### Computed densities of states near the Fermi level for crystals of space group Amm2

For 13 crystals of space group Amm2, the densities of states near the Fermi level were calculated with rSCAN, using VASP 6.6.1, and are collected in the table. The calculations were performed on structures relaxed in advance with r2SCAN. The mean atomic mass was obtained from the formula, not from the calculations.

| crystal | DOS within 0.2 eV of the Fermi level (states/eV per atom) | mean atomic mass (u) |
|---|---|---|
| NbW3Mo2 | 0.42 | 139.39 |
| GeSn | 0.36 | 95.67 |
| TiCoSi4 | 0.54 | 36.52 |
| RhRu7 | 0.83 | 101.30 |
| TiPtSi4 | 0.47 | 59.21 |
| ZrV3CN3 | 0.42 | 37.26 |
| Ta3W2N5 | 0.34 | 98.06 |
| GaIn3Sb3N | 0.21 | 99.18 |
| IrMoO5 | 0.25 | 52.60 |
| TiIrSi4 | 0.43 | 58.74 |
| ZrMo3CN3 | 0.50 | 54.14 |
| Ni2PtSi3Ge3 | 0.38 | 68.29 |
| ZrNbFe2 | 1.02 | 73.95 |

No clear relation between the mean atomic mass and the density of states near the Fermi level is seen in this table. Among the listed crystals, 3 contain zirconium. Their mean density of states near the Fermi level is 0.65 states/eV per atom, compared with 0.42 states/eV per atom for the rest.